Below are 14 crystals of space group R3m with their minimum optical phonon frequency, elastic constant C13 and longitudinal speed of sound, each calculated with PET-OMat-S using UPET 0.3.1.

<table>
<tr><th>crystal</th><th>min. optical phonon at Γ (cm⁻¹)</th><th>C13 (GPa)</th><th>longitudinal speed of sound (km/s)</th></tr>
<tr><td>Ti4AlCN4</td><td>108.43</td><td>149.63</td><td>9.52</td></tr>
<tr><td>VAlC2</td><td>189.72</td><td>111.95</td><td>8.22</td></tr>
<tr><td>VGaC2</td><td>138.03</td><td>102.37</td><td>6.72</td></tr>
<tr><td>Mo3N2</td><td>67.24</td><td>252.37</td><td>6.45</td></tr>
<tr><td>ZrTiSiN</td><td>144.96</td><td>117.36</td><td>6.29</td></tr>
<tr><td>ScAlP2</td><td>65.57</td><td>48.65</td><td>6.15</td></tr>
<tr><td>Li2Zn2AsP</td><td>83.92</td><td>23.53</td><td>5.51</td></tr>
<tr><td>TaNbMo3</td><td>163.67</td><td>182.24</td><td>5.47</td></tr>
<tr><td>TiTaSiC</td><td>151.67</td><td>134.06</td><td>5.28</td></tr>
<tr><td>Mg5Te4S</td><td>25.25</td><td>23.58</td><td>3.89</td></tr>
<tr><td>Al2In3Sb4As</td><td>25.88</td><td>23.10</td><td>3.80</td></tr>
<tr><td>MgMnTe2</td><td>36.16</td><td>25.36</td><td>3.55</td></tr>
<tr><td>SrZrPd2Bi2</td><td>49.91</td><td>36.51</td><td>3.33</td></tr>
<tr><td>LiAuI2</td><td>17.39</td><td>12.96</td><td>2.30</td></tr>
</table>

VAlC2 has the highest minimum optical phonon frequency in the table (189.72 cm⁻¹), and LiAuI2 has the lowest (17.39 cm⁻¹). Where the elastic constant C13 is higher, the minimum optical phonon frequency is mostly higher as well. Mo3N2 runs against this: its elastic constant C13 is higher than that of VAlC2 (252.37 GPa against 111.95 GPa), but its minimum optical phonon frequency is lower (67.24 cm⁻¹ against 189.72 cm⁻¹). SrZrPd2Bi2 and Li2Zn2AsP also deviate. The elastic constant C13 of SrZrPd2Bi2 is higher (36.51 GPa against 23.53 GPa), but its minimum optical phonon frequency, 49.91 cm⁻¹, is lower than the 83.92 cm⁻¹ of Li2Zn2AsP. Mean minimum optical phonon frequency: 146.96 cm⁻¹ for the 4 crystals that contain carbon, 68.00 cm⁻¹ for the rest.